The mean nearest-neighbour distance, effective electron mass and density of crystals that contain oxygen

Listed below are the mean nearest-neighbour distance, effective electron mass and density of 12 crystals that contain oxygen, each of them calculated at the PW91 level with GPAW 26.7.0.

| crystal | mean nearest-neighbour distance (Å) | electron mass (mₑ) | density (g/cm³) |
|---|---|---|---|
| SiGeO4 (I-4) | 1.67 | 0.58 | 2.865 |
| TiSiO4 (F-43m) | 1.67 | 3.89 | 1.841 |
| SnSiO4 (I-4) | 1.70 | 0.62 | 3.161 |
| TiSiO4 (Cmmm) | 1.84 | 0.84 | 4.130 |
| HfGeO4 (Cmmm) | 1.96 | 0.32 | 7.708 |
| Zn3CdO4 (Amm2) | 2.00 | 0.11 | 5.571 |
| GaInO3 (R-3) | 2.02 | 0.17 | 6.652 |
| KScHfSnO6 (Pm) | 2.08 | 0.46 | 5.613 |
| HfSnO4 (Cmmm) | 2.09 | 0.33 | 7.893 |
| TiO2 (fluorite) | 2.09 | 0.77 | 4.708 |
| BaZrO3 (cubic perovskite) | 2.28 | 0.50 | 6.117 |
| Ba2SrO3 (P-3m1) | 2.71 | 0.51 | 5.579 |

Of all the crystals listed, TiSiO4 (F-43m) shows the largest effective electron mass (3.89 mₑ), while the smallest effective electron mass belongs to Zn3CdO4 (0.11 mₑ). Looking across the table, the density is mostly lower where the effective electron mass is larger, even if this does not hold for every pair of crystals. The comparison between HfSnO4 and Zn3CdO4 does not fit this picture. The effective electron mass of HfSnO4 is 0.33 mₑ, larger than the 0.11 mₑ of Zn3CdO4, but the density of HfSnO4 is higher, at 7.893 g/cm³ compared with 5.571 g/cm³. Likewise, TiSiO4 (Cmmm) has a larger effective electron mass than SiGeO4, with 0.84 mₑ as opposed to 0.58 mₑ, but its density is higher: 4.130 g/cm³ for TiSiO4 (Cmmm) and 2.865 g/cm³ for SiGeO4. Taken as a group, the 3 crystals that contain titanium show a mean effective electron mass of 1.83 mₑ, compared with 0.40 mₑ for the others.